**Results for crystals that contain mercury: mean nearest-neighbour distance, formation energy and density**

Each of the 14 crystals that contain mercury in the table was calculated with PBEsol in VASP, and the table gives the resulting mean nearest-neighbour distance, formation energy and density.

```
crystal,structure,mean nearest-neighbour distance (Å),formation energy (eV/atom),density (g/cm³)
BaHg2Si2Se7,Pc,2.423,-0.570,5.48
ZnCd2HgS4,P1,2.424,-0.541,5.48
ZnHg3S4,Amm2,2.439,-0.311,6.93
MgHg4SeS4,R3m,2.531,-0.414,6.71
Cd4Hg2TeSe5,P3m1,2.662,-0.411,6.45
Hg5TeSe4,I-4m2,2.683,-0.182,7.98
ZnHg2Te3,C2,2.686,-0.157,8.25
Hg3Te2S,I-4m2,2.704,-0.127,7.83
Cd4Hg3Te6Se,Cm,2.768,-0.292,6.72
HgPbTeSe,Pmm2,2.787,-0.139,6.93
MgHg3Te4,Pm,2.806,-0.298,6.87
Ag4Hg4Pd,I4/mmm,2.833,-0.035,13.49
HgPbSe,P4/nmm,2.928,-0.328,9.81
LaHg5,P6/mmm,3.026,-0.232,12.74
```

There is a general tendency for a higher density to go with a larger mean nearest-neighbour distance. The comparison of Hg5TeSe4 with MgHg3Te4 runs against the tendency: the density of Hg5TeSe4 is higher (7.98 g/cm³ against 6.87 g/cm³), whereas its mean nearest-neighbour distance is smaller (2.683 Å against 2.806 Å). Of the crystals in the table, 3 contain cadmium. Their mean density is 6.22 g/cm³, against 8.46 g/cm³ for the others.